The table below lists the defect formation energy and gap between filled and empty levels of 11 point defects in crystals that contain aluminium. All values were calculated with r2SCAN in VASP.

| crystal | crystal structure | defect | defect formation energy (eV) | gap between filled and empty levels (eV) |
|---|---|---|---|---|
| ScAlInN3 | P3m1 | In-on-Sc antisite, cell of 24 atoms | 4.8 | 2.280 |
| Al5SbAs2P2 | Imm2 | P vacancy (site 2 of 2), cell of 29 atoms | 4.7 | 0.187 |
| Al6Sb3AsP2 | Pmm2 | Al vacancy (site 1 of 6), cell of 23 atoms | 4.7 | 0.000 |
| Sc3AlGaN5 | Cm | N vacancy (next to 1 Al and 5 Sc), cell of 29 atoms | 4.4 | 0.000 |
| Ga3AlN4 | P3m1 | N vacancy (site 3 of 4), cell of 31 atoms | 4.1 | 0.000 |
| AlIn2N3 | Cm | N vacancy (site 3 of 6), cell of 23 atoms | 3.4 | 0.000 |
| Al2Ga4P5N | C2 | Al interstitial, cell of 37 atoms | 3.4 | 0.000 |
| AlGaO3 | R3c | Ga-on-Al antisite, cell of 40 atoms | 3.3 | 4.741 |
| AlGa6P4N3 | R3m | N-on-P antisite (site 2 of 4), cell of 56 atoms | −0.1 | 0.000 |
| Al4As3P | Pmm2 | P-on-As antisite (site 1 of 2), cell of 32 atoms | −0.2 | 1.676 |
| InAlN2 | I-42d | Al-on-In antisite, cell of 32 atoms | −2.5 | 1.978 |

Among these crystals, the Al-on-In antisite in InAlN2 had the lowest defect formation energy (−2.5 eV) and the In-on-Sc antisite in ScAlInN3 the highest (4.8 eV). For these crystals, the defect formation energy was not a useful guide to the gap between filled and empty levels, as the two showed no clear relation. The defect energies were calculated for neutral defects, with atoms exchanged against the pure elements.